I ran PW91 calculations in VASP for 8 crystals of three elements, and the table gives the resulting band gaps. The geometries used here come from an earlier relaxation with PBE+D3(BJ). The mean atomic mass follows from the formula alone and was not calculated.

| crystal | structure | mean atomic mass (u) | band gap (eV) |
|---|---|---|---|
| MoSeS | R3m | 69 | 0.662 |
| VSnS4 | C2/m | 50 | 0.000 |
| TiBr2F2 | Cmmm | 49 | 0.494 |
| Hf2TiSe6 | R-3 | 98 | 0.000 |
| TiCl2F2 | Cmmm | 31 | 1.181 |
| HfTeSe | P3m1 | 128 | 0.000 |
| VPt3Se8 | P-3m1 | 106 | 0.000 |
| ZrHfS6 | Pm | 58 | 1.018 |

There is a general tendency for the band gap to be smaller in crystals whose mean atomic mass is higher, with some departures. One departure from the trend: MoSeS has a higher mean atomic mass than VSnS4 (69 u versus 50 u), while its band gap is larger (0.662 eV versus 0.000 eV). For the 4 crystals that contain selenium, the band gap averages 0.166 eV. The remaining crystals average 0.673 eV.

Band gaps calculated with PW91 are usually smaller than measured ones.